# Calculated ionisation energy and minimum direct gap of films that contain germanium

The table lists the ionisation energy and minimum direct gap of 10 films that contain germanium, calculated with r2SCAN in VASP. The structures had been relaxed with LDA before these calculations.

```
crystal,crystal structure,film,ionisation energy (eV),minimum direct gap (eV)
GeSnS2(010),Cm,5.8 Å,4.24,0.5
Sc2GeTe2Se2(100),Imm2,8.3 Å,4.46,0.6
Ge2Sb2Se5(010),Cm,11.2 Å,4.53,0.7
Sc2GeTe3Se(010),Imm2,5.7 Å,4.55,1.0
Si3Ge(100),C2/m,"18.9 Å, H-capped",4.76,1.0
GeSn(10-10),wurtzite,"7.4 Å, H-capped",4.62,1.1
Si2GeN4(010),P2_1/m,7.4 Å,6.02,1.3
GeS2(0001),P3_221,9.2 Å,6.89,1.8
SiGeO4(100),Pmn2_1,8.3 Å,7.15,1.9
GeO2(0001),P3_121,11.2 Å,8.67,3.8
```

The largest minimum direct gap in the table belongs to GeO2(0001) (3.8 eV), the smallest minimum direct gap to GeSnS2(010) (0.5 eV). Crystals with a higher ionisation energy tend to have a larger minimum direct gap as well. Compared with GeSn(10-10), Si3Ge(100) has a higher ionisation energy (4.76 eV versus 4.62 eV) and yet a smaller minimum direct gap (1.0 eV versus 1.1 eV). The 3 crystals that contain selenium have a mean minimum direct gap of 0.8 eV, the others one of 1.6 eV.